### Overview of maximum zone-centre phonon frequency without LO shift, minimum optical phonon frequency, elastic constant C12 and formation energy for crystals of space group Fm-3m

The table below lists the maximum zone-centre phonon frequency without LO shift, minimum optical phonon frequency, elastic constant C12 and formation energy of 12 crystals of space group Fm-3m, all calculated with PET-OMAD-S in UPET.

```
crystal    max. phonon at Γ, no LO shift (cm⁻¹)  min. optical phonon at Γ (cm⁻¹)  C12 (GPa)  formation energy (eV/atom)
Li3Au                                       375                            175.9       35.1                      -0.364
Li6MgCl8                                    395                            109.7       18.5                      -1.885
Ta3Nb                                       183                             95.3      154.2                       0.004
AuPt7                                       198                             87.0      227.3                       0.025
Na6CdBr8                                    199                             49.0        7.9                      -1.528
AuSn3                                       102                             47.5       70.2                       0.033
Na6CdI8                                     169                             36.0        3.8                      -1.242
MgAg6Cl8                                    268                             28.2       36.2                      -0.718
Sr6BiAsN2                                   416                            -33.9        9.2                      -0.948
Cs2TaBiS6                                   409                            -74.9       17.1                      -0.668
Ba2LaSbS6                                   402                           -103.9       27.6                      -1.329
Ba2SbPS6                                    310                           -119.0       32.8                      -0.928
```

The highest elastic constant C12 in the table belongs to AuPt7 (227.3 GPa), the lowest elastic constant C12 to Na6CdI8 (3.8 GPa). There is a rough trend that the elastic constant C12 is higher where the formation energy is higher. Na6CdI8 and Li6MgCl8 do not follow this. The formation energy of Na6CdI8 is higher (-1.242 eV/atom versus -1.885 eV/atom), but its elastic constant C12 of 3.8 GPa is lower than the 18.5 GPa of Li6MgCl8. Likewise, Sr6BiAsN2 has the higher formation energy when set against Ba2LaSbS6 (-0.948 eV/atom and -1.329 eV/atom), yet its elastic constant C12 is lower, with 9.2 GPa for Sr6BiAsN2 and 27.6 GPa for Ba2LaSbS6. The mean elastic constant C12 is 110.9 GPa for the 3 crystals that contain gold and 34.1 GPa for all other crystals in the table. If you see a negative frequency in the phonon table, that is an imaginary mode, and it means the structure is not stable in the form given here.